**Minimum optical phonon frequency, effective electron mass, density and volume per atom across crystals that contain copper**

The table we put together listed the minimum optical phonon frequency, effective electron mass, density and volume per atom of 11 crystals that contain copper, all calculated with PBEsol in VASP.

| crystal | min. optical phonon at Γ (cm⁻¹) | electron mass (mₑ) | density (g/cm³) | volume per atom (Å³) |
|---|---|---|---|---|
| CsCuCl2 (Cmcm) | −82 | 0.34 | 4.317 | 25.71 |
| Ga2CuAuS4 (I-4) | 27 | 0.08 | 5.634 | 19.46 |
| Y3CuTeSeS3 (P-6) | 10 | 0.96 | 3.391 | 34.44 |
| CsNa2CuTe2 (P4mm) | −59 | 0.13 | 3.863 | 35.65 |
| GaInCu2O4 (P2/m) | 49 | 0.47 | 6.349 | 12.28 |
| ZnCu2SiSeS3 (Cm) | 75 | 0.17 | 4.483 | 18.32 |
| Cu3AgBr4 (P-43m) | 27 | 0.11 | 5.474 | 23.44 |
| CsCu2Cl3 (Cmcm) | −32 | 0.40 | 3.979 | 25.48 |
| InCuO2 (P6_3/mmc) | 37 | 0.49 | 6.380 | 13.69 |
| LiCu7O4 (C2/m) | 39 | 2.67 | 5.697 | 12.53 |
| KCuS2 (Cmcm) | 19 | 0.64 | 2.419 | 28.62 |

We saw volume per atom run against minimum optical phonon frequency in the main, so that a higher minimum optical phonon frequency usually went with a smaller volume per atom. One exception was Y3CuTeSeS3 against CsCuCl2. Y3CuTeSeS3 had the higher minimum optical phonon frequency (10 cm⁻¹ against −82 cm⁻¹), yet its volume per atom was larger, 34.44 Å³ against 25.71 Å³. ZnCu2SiSeS3 stood out with the highest minimum optical phonon frequency of the set, 75 cm⁻¹, and CsCuCl2 with the lowest minimum optical phonon frequency, −82 cm⁻¹. When we listed the phonon frequencies, we gave imaginary ones a minus sign. So a negative value in that table meant the structure was not stable in this form.